Below are 15 crystals of four elements with their maximum atomic spin moments. The values come from WC calculations run in FLEUR. The structures were relaxed with a different method, PBEsol, before these calculations. No calculation lies behind the mean atomic mass. It follows directly from the formula. These results say nothing about whether each crystal can actually be made. Some are known only from calculations.

| crystal | structure | max. spin moment of an atom (μB) | mean atomic mass (u) |
|---|---|---|---|
| SrEuAsI | R3m | 6.79 | 110 |
| MnFeNiPt | P4/mmm | 3.13 | 91 |
| Fe3Ni5PdPt3 | Pmmm | 3.04 | 96 |
| Fe3CoNi5Pt3 | Pmmm | 2.95 | 92 |
| MnCoNiPt | Pmmm | 2.84 | 92 |
| Fe6Co4NiPt | C2/m | 2.65 | 69 |
| TaNbCrN3 | P3m1 | 2.01 | 61 |
| Fe2Co3Ni6Ru | Cm | 1.92 | 62 |
| SrFeCO2 | P4/mmm | 1.92 | 37 |
| Co2Ni2PdPt | P3m1 | 1.85 | 89 |
| ZrTi3CrN5 | Cm | 1.82 | 36 |
| VMnAsP | P3m1 | 1.79 | 53 |
| Rb2VAsP | Immm | 1.64 | 66 |
| Ti2NbVO8 | Immm | 1.30 | 31 |
| ZrTi2VN4 | P2/m | 0.76 | 37 |

Among these crystals, SrEuAsI has the largest maximum atomic spin moment (6.79 μB) and ZrTi2VN4 the smallest maximum atomic spin moment (0.76 μB). In most pairs of crystals, the one with the larger maximum atomic spin moment also has the higher mean atomic mass.

Not every crystal fits. SrFeCO2 has the larger maximum atomic spin moment (1.92 μB, against 1.64 μB for Rb2VAsP) but the lower mean atomic mass (37 u, against 66 u). TaNbCrN3 and Co2Ni2PdPt also go against the tendency. TaNbCrN3 has the larger maximum atomic spin moment (2.01 μB against 1.85 μB), yet its mean atomic mass is lower than that of Co2Ni2PdPt: 61 u against 89 u. Of the crystals listed, 4 contain vanadium. Their mean maximum atomic spin moment is 1.37 μB, while the remaining crystals average 2.81 μB.